For 14 crystals of space group C2/m, the table gives the volume per atom and formation energy as calculated with PBE in CP2K. Mean atomic masses come from the formulas, not from the calculations.

```
crystal	volume per atom (Å³)	mean atomic mass (u)	formation energy (eV/atom)
Sr2ZrCN4	14.0	41.81	0.3144
Zr2NbV2Re	17.8	93.91	-0.1655
Ni3RuSi8	13.8	41.82	-0.3533
CdPb5Te6	34.3	159.50	-0.3897
Sn5SeS4	25.9	80.08	-0.4108
CaTaPd4P4	16.9	77.06	-0.5286
Nb3CN2	11.1	53.12	-0.8849
La4C2N5	14.8	59.06	-1.0034
Li5TaSe5	21.6	55.50	-1.0083
Ga4SnO8	12.2	40.43	-1.7169
Rb2LaLuS4	28.9	76.63	-1.8826
Hf2SiGeO8	10.8	48.81	-2.7000
Sr4ScNbO8	15.2	44.02	-2.9992
ScTaO4	13.8	48.32	-3.2488
```

- Volume per atom and mean atomic mass mostly rise together: a larger volume per atom usually means a higher mean atomic mass.
- Sr2ZrCN4 goes against this: its volume per atom is larger than that of Nb3CN2 (14.0 Å³ against 11.1 Å³), yet its mean atomic mass is lower (41.81 u against 53.12 u).
- A further exception: with 13.8 Å³ against 10.8 Å³, Ni3RuSi8 has a larger volume per atom than Hf2SiGeO8, yet a lower mean atomic mass (41.82 u against 48.81 u).

With PBE, volumes are typically slightly larger than measured, and densities correspondingly slightly smaller.